The table lists 15 films with (11-20) faces together with their surface energy and work function. All values were calculated with PBE in VASP.

| crystal | crystal structure | film | surface energy (J/m²) | work function (eV) |
|---|---|---|---|---|
| Sc2Al(11-20) | P6_3/mmc | 7.3 Å | 1.284 | 3.804 |
| LiSiGe(11-20) | R3m | 5.8 Å | 0.711 | 4.007 |
| TaInS2(11-20) | P-6m2 | 8.3 Å | 1.082 | 4.141 |
| SiGePbC(11-20) | R3m | 7.7 Å | 0.738 | 4.183 |
| ZnAl(11-20) | R-3m | 5.7 Å | 0.801 | 4.286 |
| AgRu(11-20) | WC type | 6.7 Å | 1.180 | 4.307 |
| AuPtSn2(11-20) | P-3m1 | 8.6 Å | 0.763 | 4.479 |
| TaW2N3(11-20) | P-6m2 | 5.8 Å | 1.935 | 4.503 |
| PtSb(11-20) | NiAs type | 10.6 Å | 0.640 | 4.616 |
| Re(11-20) | hcp | 6.9 Å | 3.214 | 4.636 |
| Si3Ge4C(11-20) | P3m1 | 5.7 Å | 0.722 | 4.751 |
| CoNiAs2(11-20) | P-3m1 | 5.4 Å | 1.137 | 4.860 |
| TaWCO(11-20) | P3m1 | 9.1 Å | 0.804 | 4.904 |
| AuPd(11-20) | R-3m | 10.1 Å | 1.247 | 5.044 |
| FeCuSe2(11-20) | P3m1 | 3.9 Å | 0.289 | 5.137 |

The largest work function in the table belongs to FeCuSe2(11-20), at 5.137 eV. The smallest belongs to Sc2Al(11-20), at 3.804 eV. Plotting the surface energy against the work function would give a scattered picture. In this table the two show no clear connection. Take AuPtSn2(11-20) (work function 4.479 eV) and TaW2N3(11-20) (work function 4.503 eV). These values are close. The surface energies, 0.763 J/m² and 1.935 J/m², are not.